### Table of refractive index, formation energy and static permittivity for crystals of space group P1

For 17 crystals of space group P1, the refractive index, formation energy and static permittivity were calculated in the unnamed plane-wave code with r2SCAN, and the table collects the results.

| crystal | long-wavelength refractive index | formation energy (eV/atom) | static relative permittivity |
|---|---|---|---|
| Cd2SiGeAsP3 | 3.277 | -0.2154 | 13.2 |
| Mg2GeSnAs3P | 3.076 | -0.3902 | 11.8 |
| Mg2GeSnAsP3 | 2.941 | -0.3981 | 11.1 |
| AlAgSiTe3Se | 2.806 | -0.3723 | 9.9 |
| GaAg2BSe3S | 2.763 | -0.3757 | 10.5 |
| GaAg2BSeS3 | 2.649 | -0.4592 | 9.9 |
| Zn3Be3Te4Se2 | 2.638 | -0.5902 | 9.3 |
| AlAgSiTeSe3 | 2.596 | -0.5450 | 9.0 |
| ZnBeTeSe | 2.596 | -0.6295 | 9.3 |
| Ge3Se4O2 | 2.526 | -0.6488 | 10.4 |
| GeSnSeS3 | 2.342 | -0.4103 | 8.6 |
| GeSn3Se2S6 | 2.320 | -0.4148 | 8.7 |
| Ti3GeN4O2 | 2.253 | -1.6648 | 10.3 |
| SiGe3N4O2 | 1.912 | -0.9478 | 6.8 |
| ScGaSiGeO7 | 1.856 | -2.6512 | 10.8 |
| Si3GeN4O2 | 1.829 | -1.5352 | 6.2 |
| Na2H6SeSO10 | 1.493 | -1.2828 | 4.9 |

Of all entries, the formation energy was highest for Cd2SiGeAsP3 (-0.2154 eV/atom) and lowest for ScGaSiGeO7 (-2.6512 eV/atom). Where the formation energy was higher, the refractive index was usually higher too. One exception was GeSnSeS3: its formation energy was higher than that of Zn3Be3Te4Se2 (-0.4103 eV/atom against -0.5902 eV/atom), yet its refractive index was lower (2.342 against 2.638). The mean formation energy was -1.4551 eV/atom for the 6 crystals that contain oxygen, against -0.4364 eV/atom for the rest.